# Computed effective hole mass, volume per atom, effective electron mass and band gap of selected crystals that contain gold

This table holds calculated effective hole mass, volume per atom, effective electron mass and band gap for 13 crystals that contain gold. The calculations were done in VASP at the PBEsol level.

| crystal | structure | hole mass (mₑ) | volume per atom (Å³) | electron mass (mₑ) | band gap (eV) |
|---|---|---|---|---|---|
| ScTi2AuO6 | Pmm2 | 1.415 | 11.85 | 0.86 | 1.258 |
| Al4Ag3AuO8 | Imm2 | 0.504 | 10.98 | 0.58 | 0.898 |
| AlAuO2 | P6_3/mmc | 1.438 | 11.07 | 0.56 | 0.724 |
| Al2AgAuO4 | P-6m2 | 0.434 | 11.01 | 0.54 | 0.532 |
| Zr2InAuO6 | Pmm2 | 2.230 | 13.41 | 0.51 | 0.800 |
| ScAu2BiO4 | P-3m1 | 1.317 | 15.63 | 0.49 | 1.083 |
| CsAuSe | Cmcm | 0.751 | 35.35 | 0.35 | 1.607 |
| LaAuSe2 | Pnnm | 0.639 | 27.25 | 0.33 | 1.323 |
| CaAu2SiS4 | I222 | 0.451 | 22.16 | 0.27 | 0.914 |
| RbAuCl3 | C2/m | 0.356 | 28.44 | 0.20 | 0.574 |
| Mg2GaAuS4 | I-42m | 1.991 | 21.53 | 0.18 | 1.417 |
| AuBr | I4_1/amd | 0.393 | 27.83 | 0.17 | 1.651 |
| Al2CuAuTe4 | I-4 | 0.205 | 28.15 | 0.08 | 0.759 |

In most cases, the crystals with a larger volume per atom are those with a smaller effective electron mass. One exception is CsAuSe. Its volume per atom is larger than that of Mg2GaAuS4 (35.35 Å³ against 21.53 Å³), and still its effective electron mass, at 0.35 mₑ, is larger than that of Mg2GaAuS4, at 0.18 mₑ. If we separate the 6 crystals that contain oxygen from the rest, their mean effective electron mass is 0.59 mₑ, against 0.23 mₑ for the rest.